Films with (100) faces: ionisation energy, electron affinity and band gap

The table below lists the ionisation energy, electron affinity and band gap of 9 films with (100) faces, all calculated with PBEsol in VASP 6.6.1.

| crystal | crystal structure | film | ionisation energy (eV) | electron affinity (eV) | band gap (eV) |
|---|---|---|---|---|---|
| KCuS2(100) | Cmcm | 13.5 Å | 4.715 | 4.402 | 0.313 |
| Ga3Sb2As(100) | Imm2 | 8.4 Å | 4.678 | 3.999 | 0.679 |
| Cs2NF(100) | – | 7 Å, Cs at the surface | 4.042 | 3.343 | 0.699 |
| SnPb4Se5(100) | I4/mmm | 8.6 Å | 4.479 | 3.753 | 0.727 |
| Na2CdSnTe4(100) | I-42m | 12.3 Å | 5.508 | 4.708 | 0.800 |
| Bi2SeO2(100) | I4/mmm | 3.9 Å | 4.992 | 3.483 | 1.509 |
| GaAlP2(100) | Pmn2_1 | 7.7 Å | 5.718 | 3.914 | 1.804 |
| HfTiO4(100) | C2/m | 5.1 Å | 5.988 | 3.309 | 2.680 |
| PbClF(100) | P4/nmm | 6.1 Å | 6.254 | 2.969 | 3.284 |

The largest band gap belongs to PbClF(100) (3.284 eV), the smallest band gap to KCuS2(100) (0.313 eV). The ionisation energy and the band gap broadly move together here. Where the ionisation energy is higher, the band gap is mostly larger too. The tendency does not hold for KCuS2(100) and Cs2NF(100). The ionisation energy of KCuS2(100) is higher, 4.715 eV compared with 4.042 eV, but its band gap, 0.313 eV, is smaller than that of Cs2NF(100), 0.699 eV.